Calculated maximum zone-centre phonon frequency without LO shift, minimum optical phonon frequency and mean nearest-neighbour distance of crystals that contain platinum

The following table contains maximum zone-centre phonon frequency without LO shift, minimum optical phonon frequency and mean nearest-neighbour distance for 11 crystals that contain platinum. The values were calculated with LAMMPS 22 Jul 2025 at the EAM level. The column of mean atomic masses is taken from the formulas and does not stem from the calculations.

| crystal | max. phonon at Γ, no LO shift (cm⁻¹) | min. optical phonon at Γ (cm⁻¹) | mean atomic mass (u) | mean nearest-neighbour distance (Å) |
|---|---|---|---|---|
| NiAg2Au4Pt (P4/mmm) | 176.81 | −38.37 | 157.17 | 2.76 |
| Fe5Pd4Pt (P4/mmm) | 242.14 | 46.20 | 90.00 | 2.64 |
| PdPt2 (CdI2 type) | 176.77 | 65.49 | 165.53 | 2.74 |
| Fe2Ni8PdPt (Pm) | 298.01 | 65.99 | 73.56 | 2.47 |
| Co2Pd5Pt (Pm) | 244.47 | 82.65 | 105.63 | 2.64 |
| Fe2Ni3PdPt2 (Pmm2) | 265.14 | 92.90 | 98.04 | 2.55 |
| AgPt3 (Cu3Au type) | 188.06 | 103.60 | 173.28 | 2.77 |
| Fe2Co2Ni3Pt (P4mm) | 299.50 | 111.85 | 75.09 | 2.50 |
| Ni2PdPt (I4/mmm) | 257.54 | 112.95 | 104.72 | 2.60 |
| Fe3Ni2Pt (Cmmm) | 285.16 | 124.46 | 80.00 | 2.50 |
| Ni2PdPt (I-4m2) | 242.96 | 140.40 | 104.72 | 2.61 |

Crystals with a higher maximum zone-centre phonon frequency without LO shift tend to have a smaller mean nearest-neighbour distance. Against this trend, the mean nearest-neighbour distance of AgPt3 (2.77 Å) is larger than that of PdPt2 (2.74 Å), even though the maximum zone-centre phonon frequency without LO shift of AgPt3 (188.06 cm⁻¹) is higher than that of PdPt2 (176.77 cm⁻¹).

The phonon frequencies are tabulated with imaginary values given a negative sign. Any such value is to be read as a sign that the structure cannot remain stable in this form.